Crystals of space group Pmmm and their net spin moments per atom

For 7 crystals of space group Pmmm, the net spin moments per atom were calculated with PBE using FLEUR and are given below. The column of mean atomic mass is taken from the formulae and does not depend on the calculations.

```
crystal      mean atomic mass (u)  net moment per atom (μB)
CaFeO2                      31.98                     0.000
TiCoCu2                     58.47                     0.106
MnNi2Pt                     91.85                     1.227
Fe2Co3Au3                  109.92                     1.368
Fe3Co4Pt5                  114.89                     1.478
Mn2Fe2Ni3Pd                 63.01                     1.843
Mn6NiPt5                   113.64                     2.193
```

A general tendency is observed for the net spin moment per atom and the mean atomic mass to rise together. The tendency is not followed by Mn2Fe2Ni3Pd and Fe2Co3Au3. Although the net spin moment per atom of Mn2Fe2Ni3Pd is larger (1.843 μB against 1.368 μB), its mean atomic mass is lower than that of Fe2Co3Au3 (63.01 u against 109.92 u). Among the crystals listed, Mn6NiPt5 has the largest net spin moment per atom, at 2.193 μB, and CaFeO2 the smallest, at 0.000 μB.